For this part of the work we calculated the density and mean nearest-neighbour distance of 18 crystals of three elements, using PET-OMat-S as implemented in UPET, and the results are collected in the table below. The mean atomic mass in the table is not a result of the calculations but follows directly from the formula.

```
crystal,density (g/cm³),mean nearest-neighbour distance (Å),mean atomic mass (u)
In2BiSb3 (P-6m2),7.52,3.2325,133.98
MnAu2Sn (Heusler),12.46,2.9069,141.90
MgCd2Te3 (Imm2),4.90,2.8359,105.32
ZrRu2Sn (Heusler),10.11,2.8015,103.02
TaWMo2 (Heusler),14.12,2.7702,139.17
FeCo6Pt7 (P4/mmm),15.57,2.6620,126.79
TaAl2Ru3 (P4/mmm),10.30,2.6416,89.69
Ti4Si3Ge (Cmmm),4.80,2.6287,43.54
AlInAs2 (P-6m2),4.73,2.6223,72.91
Al4CuAu (Cccm),6.27,2.6073,61.41
Ti2VFe3 (P-3m1),6.94,2.5053,52.37
Al3As2P (C222_1),3.21,2.4231,43.63
Li6BiN (P-6m2),3.57,2.2644,33.08
Ti3AlC2 (P6_3/mmc),4.22,2.2361,32.43
AlFe3H (Pm-3m),6.52,1.9924,39.11
SiSn3O8 (P2/m),6.21,1.9577,42.68
ScGa3B3 (R3m),4.05,1.9507,40.94
Ni3P2O8 (P2_1/c),4.24,1.6703,28.16
```

Of all the entries, FeCo6Pt7 shows the highest density, namely 15.57 g/cm³, and Al3As2P the lowest, namely 3.21 g/cm³. Looking across the table, the mean atomic mass and the density mostly move together, so that a higher mean atomic mass usually comes with a higher density. This tendency does not hold everywhere. AlInAs2 has a higher mean atomic mass than AlFe3H (72.91 u against 39.11 u), yet its density of 4.73 g/cm³ is lower than the 6.52 g/cm³ of AlFe3H. The lower density of AlInAs2 compared with AlFe3H comes despite its heavier atoms. The explanation lies in the volume per atom, which is 25.59 Å³ for AlInAs2 and 9.97 Å³ for AlFe3H, and because density is mass over volume per atom, the extra room outweighs the extra mass.